Results: maximum atomic spin moments for crystals that contain nickel

I ran r2SCAN+rVV10 calculations in the unnamed plane-wave code for 7 crystals that contain nickel and collected their maximum atomic spin moments in the table below. Structure relaxation was done earlier, with PBE. I did not calculate the mean atomic mass. It is fixed by the formula of each crystal.

| crystal | max. spin moment of an atom (μB) | mean atomic mass (u) |
|---|---|---|
| CoNiO3 (R3c) | 1.02 | 33.12 |
| Y4Ti3NiO12 (P-1) | 1.44 | 37.50 |
| Y2TiNiO6 (P2_1/c) | 1.64 | 38.04 |
| Sr2NiWO6 (I4/m) | 1.68 | 51.38 |
| CoNi6Pt (P4/mmm) | 2.11 | 75.77 |
| Fe3Co4Ni2Si3 (P-3m1) | 3.07 | 50.41 |
| FeNi8Pt7 (Fmmm) | 3.37 | 118.18 |

- I get the largest maximum atomic spin moment for FeNi8Pt7, at 3.37 μB, and the smallest maximum atomic spin moment for CoNiO3, at 1.02 μB.
- As a rule in this table, a larger maximum atomic spin moment goes together with a higher mean atomic mass.
- One pair that does not fit is Fe3Co4Ni2Si3 (maximum atomic spin moment 3.07 μB, mean atomic mass 50.41 u) and Sr2NiWO6 (maximum atomic spin moment 1.68 μB, mean atomic mass 51.38 u). The maximum atomic spin moment of Fe3Co4Ni2Si3 is larger, and still its mean atomic mass is lower.
- I split the table: the 4 crystals that contain oxygen average 1.44 μB in maximum atomic spin moment, the remaining ones 2.85 μB.